Here are elastic constant C12 and Poisson's ratio for 11 crystals that contain nitrogen. The calculations used SevenNet-0 and were carried out in SevenNet 0.13.0.

```
crystal             C12 (GPa)  Poisson's ratio
CdSiSbN (P3m1)           43.4           0.4047
YScN2 (P4/mmm)          121.4           0.2737
TiN (rock salt)         122.0           0.2905
ZrHf2CN (R3m)           137.1           0.3593
Zr4TiC2N3 (I4/mmm)      186.7           0.2721
Hf3MoN4 (P-6m2)         195.5           0.3571
NbN (WC type)           210.8           0.2924
Nb6CN2 (P-31m)          214.2           0.3798
ZrHfN2 (P4/nmm)         240.3           0.3459
CrMo2N (P6_3/mmc)       290.8           0.4512
VWN2 (P-3m1)            336.1           0.3373
```

The elastic constant C12 ranges from 43.4 GPa for CdSiSbN to 336.1 GPa for VWN2. Knowing the elastic constant C12 of a crystal here says little about its Poisson's ratio. Compare NbN with Nb6CN2. Their elastic constants C12 nearly match, at 210.8 GPa and 214.2 GPa. Their Poisson's ratios do not, at 0.2924 and 0.3798.

Whether all of these crystals can be made is not shown by these calculations. Some have never been made.